Lattice parameters a of crystals of the Cu3Au type

The following table gives the lattice parameters a for 7 crystals of the Cu3Au type. The values are results of LDA calculations run in VASP. Unlike the other columns, the mean atomic mass is derived from the formula alone and not from the calculations.

| crystal | mean atomic mass (u) | a (Å) |
|---|---|---|
| Ni3Pt | 92.79 | 3.564 |
| TiRh3 | 89.15 | 3.774 |
| Cu3Sb | 78.10 | 3.804 |
| Cu3Pd | 74.26 | 3.616 |
| LiY3 | 68.41 | 4.755 |
| NaCa3 | 35.81 | 5.284 |
| TiAl3 | 32.20 | 3.914 |

Ordering the crystals by mean atomic mass shows that the lattice parameter a mostly runs the other way. Those with a higher mean atomic mass usually have a smaller lattice parameter a. Against this tendency, TiRh3 has a higher mean atomic mass than Cu3Pd (89.15 u and 74.26 u) but a larger lattice parameter a (3.774 Å and 3.616 Å). Among the entries, NaCa3 has the largest lattice parameter a, at 5.284 Å, and Ni3Pt has the smallest lattice parameter a, at 3.564 Å.